For 17 films with (111) faces, mean nearest-neighbour distance and net spin moment per atom were calculated with PBEsol using the unnamed plane-wave code. The results are given below.

| crystal | crystal structure | film | mean nearest-neighbour distance (Å) | net moment per atom (μB) |
|---|---|---|---|---|
| TmMg3(111) | Cu3Au type | 5.4 Å | 3.21 | 0.31 |
| GdPt3(111) | – | 9 Å, Gd at the surface | 2.83 | 1.78 |
| MnPt3(111) | Cu3Au type | 20.1 Å | 2.72 | 1.07 |
| Ti2Co3Pt15(111) | – | 11 Å, Ti at the surface | 2.68 | 0.43 |
| NbMnPt6(111) | – | 9 Å, Nb at the surface | 2.68 | 0.56 |
| TaMnPt6(111) | – | 9 Å, Ta at the surface | 2.67 | 0.55 |
| MnPt6Mo(111) | – | 9 Å, Mo at the surface | 2.66 | 0.61 |
| Ti2Co3Pt3(111) | – | 8 Å, Pt at the surface | 2.46 | 0.39 |
| Fe2Ni3Pt3(111) | – | 8 Å, Pt at the surface | 2.45 | 1.06 |
| Ni6CuPt(111) | – | 8 Å, Pt at the surface | 2.45 | 0.45 |
| Fe2Ni3Pd3(111) | – | 8 Å, Pd at the surface | 2.44 | 1.07 |
| GaFe3(111) | Cu3Au type | 4.2 Å | 2.41 | 1.81 |
| CoNi6Cu(111) | – | 8 Å, Co at the surface | 2.41 | 0.68 |
| VNi2Si3(111) | – | 12 Å, V at the surface | 2.30 | 0.25 |
| MnBe3(111) | Cu3Au type | 9.3 Å | 2.20 | 0.06 |
| Mo3Se2O4(111) | – | 8 Å, Se at the surface | 2.19 | 0.21 |
| MoO2(111) | – | 8 Å, O at the surface | 2.10 | 0.66 |

Of all entries, GaFe3(111) shows the largest net spin moment per atom (1.81 μB) and MnBe3(111) the smallest (0.06 μB). No clear relation between net spin moment per atom and mean nearest-neighbour distance is seen in this table. Mean net spin moment per atom: 1.31 μB for the 3 crystals that contain iron, 0.57 μB for the remaining ones.